For this report I calculated the formation energy, volume per atom and maximum zone-centre phonon frequency without LO shift of 9 crystals that contain iridium, using PBEsol in VASP, and the results are gathered in the table below. The column for mean atomic mass follows from the formula alone and did not need any calculation.

| crystal | formation energy (eV/atom) | volume per atom (Å³) | mean atomic mass (u) | max. phonon at Γ, no LO shift (cm⁻¹) |
|---|---|---|---|---|
| NbCoIrRu (Pmmm) | −0.34 | 13.5 | 111 | 214.3 |
| IrW7 (Pm-3) | 0.02 | 15.6 | 185 | 257.3 |
| Ta7Ir (Pm-3) | −0.22 | 17.3 | 182 | 243.3 |
| Al3Cu2Ir (P4/mmm) | −0.44 | 13.1 | 67 | 379.0 |
| Ir3RuO8 (Cmmm) | −0.97 | 10.5 | 67 | 772.2 |
| Al3Rh2Ir (C2/m) | −1.05 | 13.2 | 80 | 359.0 |
| IrPb (P6/mmm) | 0.32 | 21.1 | 200 | 171.1 |
| BaTiGaIr (F-43m) | 0.09 | 18.8 | 112 | 177.2 |
| Co2Ir (CdI2 type) | 0.09 | 11.9 | 103 | 297.9 |

In most cases a larger volume per atom goes with a lower maximum zone-centre phonon frequency without LO shift. One exception concerns IrW7 and NbCoIrRu. The volume per atom is larger for IrW7 (15.6 Å³) than for NbCoIrRu (13.5 Å³), while the maximum zone-centre phonon frequency without LO shift of IrW7, at 257.3 cm⁻¹, is higher than that of NbCoIrRu, at 214.3 cm⁻¹. The maximum zone-centre phonon frequency without LO shift is highest for Ir3RuO8, at 772.2 cm⁻¹, and lowest for IrPb, at 171.1 cm⁻¹.